We calculated elastic constant C11 and transverse speed of sound for 13 crystals of three elements with r2SCAN+rVV10, running the unnamed code. The values follow.

| crystal | C11 (GPa) | transverse speed of sound (km/s) |
|---|---|---|
| MgSiO3 (R3c) | 505 | 6.283 |
| MgTiO3 (R3c) | 340 | 4.843 |
| MgGeO3 (R-3) | 388 | 4.688 |
| ZrNiF6 (Fm-3m) | 231 | 3.390 |
| Lu2Hf2O7 (Fd-3m) | 349 | 3.251 |
| Ca4Sb2O (I4/mmm) | 116 | 3.104 |
| AlOs2Mo (Heusler) | 440 | 2.989 |
| GaCuSe2 (P-4m2) | 124 | 2.365 |
| PbSb2O6 (R3) | 90 | 2.356 |
| TaCu3S4 (P-43m) | 104 | 2.342 |
| TaCu3Se4 (P-43m) | 86 | 2.003 |
| NaAgSe (P4/nmm) | 77 | 1.918 |
| Cu3AgO2 (R-3m) | 108 | 1.169 |

MgSiO3 has the highest transverse speed of sound in the table, 6.283 km/s. The lowest belongs to Cu3AgO2, with 1.169 km/s. A higher elastic constant C11 tends to go with a higher transverse speed of sound, though not without exceptions. AlOs2Mo and MgTiO3 go against this tendency. The elastic constant C11 of AlOs2Mo is 440 GPa and that of MgTiO3 is 340 GPa, but the transverse speed of sound of AlOs2Mo, 2.989 km/s, is lower than that of MgTiO3, 4.843 km/s. The 3 crystals that contain magnesium have a mean transverse speed of sound of 5.271 km/s, the others one of 2.489 km/s.